# Tabulated maximum shift of a host atom, density of states near the Fermi level and defect formation energy of tantalum vacancies

Calculations with r2SCAN in the unnamed code provided the maximum shift of a host atom, density of states near the Fermi level and defect formation energy of 9 tantalum vacancies, which are listed in the table below.

```
crystal  crystal structure                                       defect  max. shift of a host atom (Å)  DOS within 0.4 eV of the Fermi level (states/eV per atom)  defect formation energy (eV)
TaWO4              P-42_1m                 Ta vacancy, cell of 23 atoms                          0.396                                                       0.34                           3.3
TaSi2C3               P3m1   Ta vacancy (site 1 of 2), cell of 47 atoms                          0.219                                                       0.16                           3.8
TiTaSi4               F222                 Ta vacancy, cell of 47 atoms                          0.208                                                       0.29                           3.7
Ta8Pt               I4/mmm  Ta vacancy (14-fold site), cell of 26 atoms                          0.173                                                       0.79                           3.2
TaNb2N3              P-6m2                 Ta vacancy, cell of 23 atoms                          0.115                                                       0.23                           4.0
TaMoN2                 P-6   Ta vacancy (6-fold site), cell of 35 atoms                          0.110                                                       0.36                           1.0
Ta4Ru3W             I4/mmm                 Ta vacancy, cell of 31 atoms                          0.099                                                       0.54                           1.9
TiTaAl2             P4/mmm                 Ta vacancy, cell of 31 atoms                          0.018                                                       0.58                           1.5
TaB              rock salt                 Ta vacancy, cell of 31 atoms                          0.015                                                       0.18                           7.1
```

- Crystals with a higher defect formation energy tend to have a lower density of states near the Fermi level.
- The comparison of the Ta vacancy in Ta8Pt with the Ta vacancy in TaMoN2 departs from the trend: the defect formation energy is 3.2 eV for the Ta vacancy in Ta8Pt and 1.0 eV for the Ta vacancy in TaMoN2, but the density of states near the Fermi level is 0.79 states/eV per atom and 0.36 states/eV per atom, so the Ta vacancy in Ta8Pt has the higher value.
- The highest defect formation energy in the table belongs to the Ta vacancy in TaB (7.1 eV), the lowest to the Ta vacancy in TaMoN2 (1.0 eV).

The defects are neutral, and their energies refer to atoms exchanged with the pure elements.